## Computed band gap, volume per atom and density of states near the Fermi level of crystals that contain ytterbium

Here are band gap, volume per atom and density of states near the Fermi level for 7 crystals that contain ytterbium. The calculations used PBE and were carried out in VASP. Unlike the other columns, the mean atomic mass needs no calculation. It is fixed by the formula.

| crystal | structure | band gap (eV) | volume per atom (Å³) | mean atomic mass (u) | DOS within 0.2 eV of the Fermi level (states/eV per atom) |
|---|---|---|---|---|---|
| YbLaTi2O6 | P4/mmm | 0.000 | 11.909 | 50 | 0.26 |
| YbNi2SiGe | I4mm | 0.000 | 15.778 | 78 | 0.62 |
| YbBi2ClO4 | P4/mmm | 0.000 | 17.250 | 86 | 0.59 |
| Yb3SnO | Pm-3m | 0.000 | 21.454 | 131 | 0.05 |
| YbMnReSb2 | P3m1 | 0.000 | 23.072 | 132 | 0.50 |
| YbMnCrBi2 | P3m1 | 0.000 | 26.726 | 140 | 0.49 |
| YbPdBi | half-Heusler | 0.000 | 25.621 | 163 | 0.76 |

Where the mean atomic mass is higher, the volume per atom is usually larger too. YbPdBi and YbMnCrBi2 run against this tendency. The mean atomic mass of YbPdBi is higher, at 163 u against 140 u. Yet its volume per atom is smaller, at 25.621 Å³ against 26.726 Å³. The data do not establish that all of these crystals can be made. A number of them have only been calculated.